### Table of computed work function and density of states near the Fermi level for films with (100) faces

This table collects the calculated work function and density of states near the Fermi level of 11 films with (100) faces. CP2K 2026.2 serves for all calculations, which use PBE. We relax all crystal structures with LDA before these calculations.

```
crystal,crystal structure,film,work function (eV),DOS within 0.2 eV of the Fermi level (states/eV per atom)
LaGa3Pd(100),I-4m2,8.5 Å,3.622,0.387
Nb2MoN3(100),Cmcm,13.1 Å,3.909,0.441
PdSe2(100),Pa-3,12.4 Å,4.856,0.459
Ni3SiGe2(100),–,"8 Å, Si at the surface",4.802,0.527
TaNbAsP(100),Imm2,10.0 Å,4.656,0.527
NiGe(100),–,"8 Å, Ge at the surface",4.594,0.554
ZrTi2Ta3Si6(100),–,"10 Å, Zr at the surface",3.935,0.563
W4P3N(100),–,"11 Å, N at the surface",4.677,0.601
VO2(100),–,"11 Å, O at the surface",5.639,0.639
TaRuO4(100),Cmmm,9.6 Å,4.550,0.749
TaW(100),Cmmm,11.1 Å,3.967,1.068
```

VO2(100) has the largest work function in the table (5.639 eV), and LaGa3Pd(100) has the smallest work function (3.622 eV). The entries do not reveal a consistent dependence of the density of states near the Fermi level on the work function. With almost equal work function, 3.935 eV for ZrTi2Ta3Si6(100) and 3.967 eV for TaW(100), the two crystals still differ clearly in density of states near the Fermi level: 0.563 states/eV per atom against 1.068 states/eV per atom.